# Crystals that contain tellurium, calculated formation energy and mean nearest-neighbour distance

The table lists the formation energy and mean nearest-neighbour distance of 7 crystals that contain tellurium, as calculated with PET-OMat-S+D3(BJ) in UPET.

| crystal | structure | formation energy (eV/atom) | mean nearest-neighbour distance (Å) |
|---|---|---|---|
| ZnPTe3 | C2/m | -0.021 | 2.4911 |
| MgZnTe2 | Pmn2_1 | -0.582 | 2.6757 |
| GaIn3Te4 | P3m1 | -0.282 | 2.7629 |
| Sb2TeSeS | Pm | -0.249 | 2.8428 |
| Bi6Sb2Te10SeS | P1 | -0.220 | 2.9836 |
| KInTe2 | I4/mcm | -0.709 | 3.0392 |
| BiSbTe3 | R3m | -0.173 | 3.0627 |

For BiSbTe3, a mean nearest-neighbour distance of 3.0627 Å is calculated, which is the largest in the table. The smallest mean nearest-neighbour distance is that of ZnPTe3, 2.4911 Å. In this table, formation energy and mean nearest-neighbour distance do not appear to be related in any clear way.